**Computed change in volume per atom and distance to the site's neighbours, indium-doped crystals**

The table lists change in volume per atom and distance to the site's neighbours for 10 indium-doped crystals, calculated with r2SCAN in VASP.

| crystal | crystal structure | defect | change in volume (%) | mean distance to neighbours (Å) |
|---|---|---|---|---|
| Si7SnC8 | Cm | In-doped, cell of 32 atoms | 3.02 | 2.1455 |
| Si5C3 | P-43m | In-doped, cell of 32 atoms | 1.58 | 2.3730 |
| Zr2HfTiO8 | I-4 | In-doped, cell of 48 atoms | 1.02 | 2.0568 |
| SiGe7 | P-4m2 | In-doped, cell of 32 atoms | 1.54 | 2.5663 |
| HfSnO4 | Pmn2_1 | In-doped, cell of 24 atoms | 1.38 | 2.1581 |
| AlAgO2 | R-3m | In-doped, cell of 28 atoms | 4.46 | 2.1315 |
| NiSi | P2_13 | In-doped, cell of 32 atoms | 2.53 | 2.5646 |
| ZnCdTe2 | R3m | In-doped, cell of 28 atoms | 2.74 | 2.9532 |
| Si5GeSn2 | P-42m | In-doped, cell of 32 atoms | 1.41 | 2.5830 |
| MgGeN2 | R-3m | In-doped, cell of 28 atoms | 4.14 | 2.2535 |

Across these entries the change in volume per atom and the distance to the site's neighbours vary without a clear pattern between them. The change in volume per atom is largest for In-doped AlAgO2 and smallest for In-doped Zr2HfTiO8, at 4.46 % and 1.02 %.